Computed longitudinal speed of sound and Drude plasma energy in crystals of the WC type

For 10 crystals of the WC type, the longitudinal speed of sound and Drude plasma energy were calculated with PBEsol, using the unnamed plane-wave code. The values are collected below.

```
crystal  longitudinal speed of sound (km/s)  Drude plasma energy (eV)
WN                                    6.305                      8.53
MoC                                   9.032                      4.29
TaC                                   5.972                      5.57
WP                                    6.084                      6.03
NbC                                   7.465                      5.50
VN                                   10.679                      1.76
CuIr                                  4.921                      6.02
WC                                    7.143                      3.31
AuRu                                  4.501                      6.48
CuAg                                  4.383                      8.56
```

The Drude plasma energy is highest for CuAg (8.56 eV) and lowest for VN (1.76 eV). In most cases a crystal whose Drude plasma energy is higher than another's has a longitudinal speed of sound that is lower. This does not hold for WN against CuIr. With 8.53 eV its Drude plasma energy is higher than the 6.02 eV of CuIr, but its longitudinal speed of sound is higher: 6.305 km/s compared with 4.921 km/s.